**Results for films that contain germanium: surface energy and mean nearest-neighbour distance**

Below are 17 films that contain germanium with their surface energy and mean nearest-neighbour distance. All values were calculated with MACE-MPA-0 in MACE.

| crystal | crystal structure | film | surface energy (J/m²) | mean nearest-neighbour distance (Å) |
|---|---|---|---|---|
| Sc2GeTe4(100) | I-4m2 | 5.9 Å | 0.1 | 2.7868 |
| YTiGe(100) | P4/nmm | 6.0 Å | 1.5 | 2.7679 |
| GeSnTeSe(11-20) | R3m | 14.9 Å | 0.3 | 2.7531 |
| GeSn(100) | C2/m | 10.8 Å | 0.4 | 2.7116 |
| HfGeSe(100) | P4/nmm | 3.7 Å | 0.7 | 2.6517 |
| DyFe2Ge2(100) | I4/mmm | 4.0 Å | 1.4 | 2.5492 |
| LaCoAgGe2(100) | I-4m2 | 8.4 Å | 1.0 | 2.5417 |
| CoPtGe2(100) | Pmn2_1 | 7.2 Å | 1.4 | 2.3770 |
| CoNiSiGe(100) | P2_1 | 4.5 Å | 1.0 | 2.3595 |
| NiGe(010) | Pnma | 3.4 Å | 1.1 | 2.3560 |
| Si3Ge2C(100) | I-4m2 | 7.2 Å | 0.9 | 2.1351 |
| GeSiC2(110) | P4/mmm | 8.5 Å | 0.5 | 2.0623 |
| MgGeN2(010) | Pna2_1 | 16.6 Å | 1.8 | 1.9114 |
| MgGeO3(001) | C2/m | 18.7 Å | 0.6 | 1.8904 |
| HfGeO4(001) | I4_1/a | 7.9 Å | 0.9 | 1.8507 |
| Al2Ga2GeO8(001) | C2/m | 7.6 Å | 1.0 | 1.8322 |
| GeO2(110) | C222_1 | 4.4 Å | 0.4 | 1.7670 |

The surface energy ranges from 0.1 J/m² for Sc2GeTe4(100) up to 1.8 J/m² for MgGeN2(010). Comparing mean nearest-neighbour distance with surface energy across these crystals, I find no recognisable pattern.